### Crystals of space group Cmmm, with computed density and mean nearest-neighbour distance

Calculations with PBEsol in VASP 6.6.1 were carried out for 16 crystals of space group Cmmm, and the resulting density and mean nearest-neighbour distance are tabulated below.

| crystal | density (g/cm³) | mean nearest-neighbour distance (Å) |
|---|---|---|
| NaMnCl4 | 2.63 | 2.38 |
| YVAl6 | 3.76 | 2.73 |
| VGaO4 | 5.19 | 1.88 |
| CaZn3Cu2 | 6.34 | 2.60 |
| MgCd3Se4 | 6.41 | 2.78 |
| Al3Fe4Ni | 6.77 | 2.42 |
| SiPbN2F2 | 7.07 | 1.89 |
| La4PdO8 | 7.25 | 2.13 |
| Hf3TiSe8 | 7.75 | 2.69 |
| Al2W | 8.78 | 2.68 |
| LuTaO4 | 9.25 | 2.01 |
| ThWB4 | 11.39 | 2.05 |
| Hg2SnPb | 11.58 | 3.16 |
| Hf3Nb2WN6 | 12.66 | 2.20 |
| UOsB4 | 13.13 | 1.96 |
| MnAu3 | 16.28 | 2.82 |

Of the crystals listed, Hg2SnPb has the largest mean nearest-neighbour distance (3.16 Å), while VGaO4 has the smallest mean nearest-neighbour distance (1.88 Å). The mean nearest-neighbour distance and the density appear to vary independently of each other in this set. Although the mean nearest-neighbour distance is almost equal for MgCd3Se4 (2.78 Å) and MnAu3 (2.82 Å), a clear difference in density is found, 6.41 g/cm³ compared with 16.28 g/cm³.